**Calculated substitution energy, maximum atomic spin moment and density of states near the Fermi level of copper-doped crystals**

The table below lists the substitution energy, maximum atomic spin moment and density of states near the Fermi level of 7 copper-doped crystals, all calculated with PBE in VASP.

```
crystal   crystal structure                      defect  substitution energy (eV)  max. spin moment of an atom (μB)  DOS within 0.4 eV of the Fermi level (states/eV per atom)
MnZn              CsCl type  Cu-doped, cell of 32 atoms                     0.095                             3.375                                                      0.590
Fe3Co2Ni              P-3m1  Cu-doped, cell of 36 atoms                     0.332                             2.762                                                      0.970
FeNi                   Cmmm  Cu-doped, cell of 36 atoms                     0.245                             2.727                                                      0.905
MnFe6Co              P4/mmm  Cu-doped, cell of 32 atoms                     0.722                             2.351                                                      0.982
MnPt3            Cu3Au type  Cu-doped, cell of 32 atoms                     0.992                             3.765                                                      0.858
Mn2ZnSe4           I4_1/amd  Cu-doped, cell of 28 atoms                     0.511                             3.722                                                      0.457
HfFe2           cubic Laves  Cu-doped, cell of 24 atoms                     0.750                             1.839                                                      0.878
```

Of all the crystals in the table, Cu-doped MnPt3 shows the highest substitution energy (0.992 eV) and Cu-doped MnZn the lowest (0.095 eV). The values give no clear sign that the substitution energy depends on the density of states near the Fermi level here. Cu-doped Fe3Co2Ni and Cu-doped MnFe6Co nearly match in density of states near the Fermi level, at 0.970 states/eV per atom and 0.982 states/eV per atom, but not in substitution energy, where they give 0.332 eV and 0.722 eV.